Calculated formation energy and minimum optical phonon frequency of crystals that contain boron

The table lists the formation energy and minimum optical phonon frequency of 7 crystals that contain boron, calculated with PBE+D3(BJ) in VASP 6.6.1.

```
crystal          formation energy (eV/atom)  min. optical phonon at Γ (cm⁻¹)
AlB5As6 (P-6m2)                      0.6652                             -325
InB3N4 (Pmm2)                       -0.1139                             -246
InBPN (R3m)                         -0.2012                              140
B8AsPN6 (Pmm2)                      -0.3674                             -220
B2PN (Cm)                           -0.3969                              280
B4PN3 (Imm2)                        -0.5195                             -198
AlBPN (R3m)                         -0.8155                              198
```

The highest minimum optical phonon frequency in the table belongs to B2PN, at 280 cm⁻¹, and the lowest minimum optical phonon frequency to AlB5As6, at -325 cm⁻¹. A higher minimum optical phonon frequency generally goes with a lower formation energy, although not in every case. A departure from this pattern appears for InBPN and B8AsPN6. The minimum optical phonon frequency is higher for InBPN (140 cm⁻¹) than for B8AsPN6 (-220 cm⁻¹), yet the formation energy is higher for InBPN (-0.2012 eV/atom) than for B8AsPN6 (-0.3674 eV/atom).

Negative entries in the table denote imaginary phonon frequencies. An imaginary frequency shows that the structure is not stable in this form.